**Films with (11-20) faces that contain oxygen and their ionisation energy and minimum direct gap**

The calculations cover 8 films with (11-20) faces that contain oxygen. They were run with PBE in the unnamed code. The table collects the resulting ionisation energy and minimum direct gap.

| crystal | crystal structure | film | ionisation energy (eV) | minimum direct gap (eV) |
|---|---|---|---|---|
| YAlO3(11-20) | R-3c | 10.6 Å | 6.4 | 4.02 |
| LiTaO3(11-20) | R3c | 10.4 Å | 6.6 | 3.53 |
| LuGaO3(11-20) | R3c | 5.4 Å | 6.3 | 2.53 |
| AlGaO3(11-20) | R-3 | 7.4 Å | 7.0 | 2.25 |
| KSbO3(11-20) | R-3 | 8.2 Å | 6.2 | 2.19 |
| ZnAlInO4(11-20) | R3m | 8.2 Å | 6.1 | 1.68 |
| Zn3CdO4(11-20) | P3m1 | 5.0 Å | 5.9 | 1.30 |
| AlInCu2O4(11-20) | P-3m1 | 7.8 Å | 4.5 | 0.31 |

A higher ionisation energy usually means a larger minimum direct gap in this table. The link is a tendency, not an exact one. Compare AlGaO3(11-20) with YAlO3(11-20). The ionisation energy of AlGaO3(11-20) is higher, 7.0 eV against 6.4 eV. But the minimum direct gap of AlGaO3(11-20) is smaller, 2.25 eV against 4.02 eV. AlGaO3(11-20) has the highest ionisation energy here, 7.0 eV. AlInCu2O4(11-20) has the lowest, 4.5 eV.